This table gives the minimum direct gap and effective electron mass of 9 crystals of three elements, as obtained from PBEsol calculations carried out in CP2K 2026.2. All structures were taken from an earlier relaxation with PBE. No calculation is needed for the mean atomic mass, which follows from the formula.

```
crystal,structure,minimum direct gap (eV),electron mass (mₑ),mean atomic mass (u)
LaYO3,Pnma,4.712,1.95,55
ZrHf3O8,Amm2,4.418,0.90,63
LuSc3O6,R3,4.233,1.83,41
Sc3TaO7,C222_1,3.501,1.52,39
Ta2ZnO6,P4_2/mnm,2.718,0.92,58
AlInO3,Cc,2.180,0.37,38
Ti2N2O,Cmc2_1,2.100,0.95,28
CaSnO3,cubic perovskite,2.052,0.18,41
ZrHfS4,Pc,0.962,0.61,66
```

- At the two ends of the range in minimum direct gap are LaYO3, with 4.712 eV, and ZrHfS4, with 0.962 eV.
- Looking down the table, one sees that the effective electron mass mostly follows the minimum direct gap: crystals with a larger minimum direct gap usually have a larger effective electron mass.
- A comparison of ZrHf3O8 with Sc3TaO7 runs against this tendency: ZrHf3O8 has a larger minimum direct gap (4.418 eV against 3.501 eV), and yet its effective electron mass, 0.90 mₑ, is smaller than the 1.52 mₑ of Sc3TaO7.